# Computed Fermi velocity, Poisson's ratio and minimum optical phonon frequency for a set of crystals of space group Fm-3m

Each row gives the calculated Fermi velocity, Poisson's ratio and minimum optical phonon frequency for one of 7 crystals of space group Fm-3m. The calculations used PBEsol, run in VASP 6.6.1.

```
crystal  mean Fermi velocity (×10⁵ m/s)  Poisson's ratio  min. optical phonon at Γ (cm⁻¹)
Li3Ga                               8.2             0.24                           206.96
Li3In                               8.5             0.25                           202.73
Li3Cd                               7.8             0.33                           180.10
TaW3                                7.8             0.31                           177.30
TiCu3                               3.3             0.37                           159.00
Ta3Nb                               5.7             0.36                           128.08
Ca3Al                               3.9             0.26                           126.05
```

At the two ends of the range in Poisson's ratio stand TiCu3, with 0.37, and Li3Ga, with 0.24. Where the Poisson's ratio is higher, the Fermi velocity is mostly lower. The trend does not hold for Li3Cd against Ca3Al. Although Li3Cd has a higher Poisson's ratio, 0.33 compared with 0.26, its Fermi velocity of 7.8 ×10⁵ m/s is higher than the 3.9 ×10⁵ m/s of Ca3Al. Dividing the table by whether the crystals contain lithium gives 3 crystals with a mean Poisson's ratio of 0.27 and a remainder with a mean of 0.33.